The Debye temperature, mean nearest-neighbour distance, shear modulus and Poisson's ratio of 10 crystals that contain thorium have been calculated with PET-OMat-S, using UPET. The results are collected in the following table.

| crystal | structure | elastic Debye temperature (K) | mean nearest-neighbour distance (Å) | shear modulus (GPa) | Poisson's ratio |
|---|---|---|---|---|---|
| ThBi3 | Cu3Au type | 122 | 3.52 | 15.03 | 0.3826 |
| ThIr | Cmcm | 169 | 2.90 | 31.04 | 0.3887 |
| Th2Zn | I4/mcm | 170 | 3.06 | 25.36 | 0.3323 |
| ThNi | Pnma | 171 | 2.77 | 22.38 | 0.3796 |
| Th5Sn3 | P6_3/mcm | 187 | 3.22 | 31.60 | 0.3023 |
| ThAl | Cmcm | 202 | 2.92 | 26.37 | 0.3303 |
| ThGa | Cmcm | 216 | 2.89 | 35.61 | 0.2970 |
| Th3Co3SnPb2 | Amm2 | 224 | 2.84 | 41.66 | 0.3186 |
| ThGd2Fe9 | R3m | 261 | 2.59 | 35.63 | 0.3307 |
| ThAl8Fe4 | I4/mmm | 507 | 2.61 | 82.33 | 0.2217 |

Crystals with a higher Debye temperature tend to have a smaller mean nearest-neighbour distance. Against the trend, a higher Debye temperature is found for Th5Sn3 than for ThIr (187 K and 169 K), whereas the mean nearest-neighbour distance of Th5Sn3 is larger: 3.22 Å, compared with 2.90 Å. The largest mean nearest-neighbour distance in the table is found for ThBi3 (3.52 Å), the smallest for ThGd2Fe9 (2.59 Å).